### Crystals of space group Pm and their volume per atom and shear modulus

This page gathers volume per atom and shear modulus for 7 crystals of space group Pm. None of these numbers are measured. They come from PBE calculations run in the unnamed code.

| crystal | volume per atom (Å³) | shear modulus (GPa) |
|---|---|---|
| Ni3PtSi3Ge | 13.4 | 71 |
| Ga3AlN4 | 11.5 | 108 |
| Si7SnC8 | 11.2 | 163 |
| Ni2Ru2Si2GeSn | 14.7 | 76 |
| Si7C | 17.5 | 67 |
| Si4GeSnC2 | 17.0 | 76 |
| Ge3SnTe2S2 | 26.2 | 17 |

If you compare pairs of crystals, the one with the larger volume per atom mostly has the lower shear modulus. Compare Si4GeSnC2 with Ni3PtSi3Ge: Si4GeSnC2 has a larger volume per atom (17.0 Å³ versus 13.4 Å³), and still its shear modulus of 76 GPa is higher than the 71 GPa of Ni3PtSi3Ge.